Calculated formation energy and lattice parameter a of crystals of space group P6_3/mmc that contain thallium

Each row gives the calculated formation energy and lattice parameter a of one of 11 crystals of space group P6_3/mmc that contain thallium (MACE-MPA-0, MACE).

| crystal | formation energy (eV/atom) | a (Å) |
|---|---|---|
| BaTl2 | -0.380 | 5.299 |
| TlSe | -0.204 | 5.203 |
| SrTl2 | -0.345 | 5.154 |
| GdTlHg | -0.322 | 5.079 |
| LaZnTl | -0.373 | 4.871 |
| GdZnTl | -0.336 | 4.772 |
| DyZnTl | -0.316 | 4.730 |
| ScZnTl | -0.219 | 4.629 |
| InTlS2 | -0.532 | 3.889 |
| TlGeN2 | 0.871 | 3.650 |
| TlCuO2 | -0.717 | 3.517 |

Sorting by lattice parameter a gives no clear order in formation energy. The largest lattice parameter a belongs to BaTl2 (5.299 Å), the smallest to TlCuO2 (3.517 Å).